Calculated values of lattice parameter b and density are given for 14 crystals of space group P1 that contain nitrogen. The calculations used PET-OMat-S in UPET.

```
crystal,b (Å),density (g/cm³)
ZrZn4Si2GeN8,5.51,5.28
MgZn3Si2Ge2N8,5.40,4.94
Mg2Zn2Si4P3N5,5.99,3.41
Mg4SiGe3N8,5.49,4.02
MgZn3Si4N8,5.29,4.34
YSc2AlN4,6.45,4.55
MgZnGeSnN4,5.72,5.37
TaNbAl2N4O2,5.87,4.17
Ta3Nb3P4N2,6.03,9.30
YSc2GaN4,6.46,5.15
Ta3NbN4O4,5.07,9.56
Ga6As3PN2,6.46,5.27
TaNb3N4O4,5.09,7.25
YSc2InN4,6.59,5.70
```

YSc2InN4 has the largest lattice parameter b (6.59 Å), while Ta3NbN4O4 has the smallest lattice parameter b (5.07 Å). The lattice parameter b does not follow the density in any clear way here. With one element replaced by the next one down its group each time, the lattice parameter b rises throughout: YSc2AlN4 6.45 Å, YSc2GaN4 6.46 Å, YSc2InN4 6.59 Å.